**Crystals that contain fluorine: volume per atom, band gap and maximum atomic spin moment**

Calculations with r2SCAN in the unnamed plane-wave code were carried out for 17 crystals that contain fluorine, and the resulting volume per atom, band gap and maximum atomic spin moment are tabulated below.

| crystal | volume per atom (Å³) | band gap (eV) | max. spin moment of an atom (μB) |
|---|---|---|---|
| CeTl3F6 (Fm-3m) | 22.964 | 0.00 | 0.83 |
| CdMoF6 (R-3) | 14.748 | 0.58 | 1.28 |
| NiF2 (rutile) | 11.025 | 3.03 | 1.70 |
| In2NiF4 (I4/mmm) | 16.555 | 2.16 | 1.72 |
| Na4AlGaNi2F14 (C2/m) | 11.938 | 3.25 | 1.72 |
| Cs2NaMoF6 (Fm-3m) | 17.236 | 3.04 | 1.72 |
| CrCdF6 (R-3) | 13.312 | 0.71 | 1.73 |
| MoBiF6 (R-3) | 16.200 | 2.27 | 1.99 |
| SrMnF6 (Fm-3m) | 18.646 | 3.61 | 2.56 |
| TiCoF6 (P4/mmm) | 14.568 | 0.00 | 2.65 |
| MnPbPF (P4/nmm) | 18.072 | 0.00 | 3.25 |
| KNaFeF4 (I4mm) | 14.780 | 1.34 | 3.35 |
| FeF2 (rutile) | 12.006 | 1.28 | 3.39 |
| FeF2 (P4_2/mnm) | 12.006 | 1.28 | 3.39 |
| FeNiF4 (Cmmm) | 11.524 | 0.34 | 3.41 |
| In2FeF4 (I4/mmm) | 16.715 | 0.00 | 3.48 |
| Fe2TeSO8F2 (C2) | 12.734 | 1.61 | 3.97 |

The band gap and the maximum atomic spin moment do not appear to be related in any clear way here. A mean band gap of 2.54 eV is found for the 3 crystals that contain sodium, compared with 1.21 eV for the rest.

Calculations of this kind do not establish that every crystal listed can be synthesised, and some are known only as hypothetical structures.